**On the density, formation energy and mean nearest-neighbour distance of crystals of space group P-6m2**

The following table holds calculated density, formation energy and mean nearest-neighbour distance for 9 crystals of space group P-6m2. The calculations used PBE and were run in Quantum ESPRESSO 7.5. The mean atomic mass is not a result of the calculations but follows directly from the formula.

```
crystal	mean atomic mass (u)	density (g/cm³)	formation energy (eV/atom)	mean nearest-neighbour distance (Å)
Cd2Ni6HgPb3	116.6	10.6	0.05	2.67
Cu6PtRh	84.9	11.1	-0.03	2.60
Mn6PdIr	78.5	11.1	-0.07	2.43
Mo2SiC	58.0	7.7	-0.12	2.30
Al3Ni2Cu3	48.6	6.1	-0.27	2.39
V4Ga2PN	48.5	6.1	-0.53	2.28
LaAlSi	64.7	4.7	-0.67	2.74
Y2MgSe4	74.0	3.8	-1.48	2.66
Sc2CO	29.5	3.5	-1.79	2.20
```

Crystals with a higher density tend to have a higher formation energy as well, though not without exception. Mn6PdIr and Cd2Ni6HgPb3 depart from this pattern. The density is higher for Mn6PdIr (11.1 g/cm³) than for Cd2Ni6HgPb3 (10.6 g/cm³), yet the formation energy of Mn6PdIr, at -0.07 eV/atom, is lower than the 0.05 eV/atom found for Cd2Ni6HgPb3. The highest formation energy in the table belongs to Cd2Ni6HgPb3, the lowest formation energy to Sc2CO. As a rule, PBE overestimates volumes slightly, which makes the calculated densities slightly too low.